### Calculated density, lattice parameter a and elastic constant C11 in crystals with the fcc structure

Each row holds one of 7 crystals with the fcc structure. The columns give density, lattice parameter a and elastic constant C11. The values come from calculations with optB88-vdW in CP2K 2026.2.

```
crystal  density (g/cm³)   a (Å)  C11 (GPa)
Al                  2.69  4.0527         76
Ag                  9.95  4.1608        109
Au                 18.22  4.1562        160
Pd                 11.42  3.9553        202
Ru                 12.07  3.8172        474
Re                 20.64  3.9132        552
Ir                 21.95  3.8748        589
```

A higher elastic constant C11 mostly goes with a higher density. This is a tendency, not a strict rule. The tendency fails for Pd and Au. The elastic constant C11 is 202 GPa for Pd and 160 GPa for Au. The density is 11.42 g/cm³ for Pd and 18.22 g/cm³ for Au, so that of Pd is lower. The elastic constant C11 is highest for Ir (589 GPa). It is lowest for Al (76 GPa).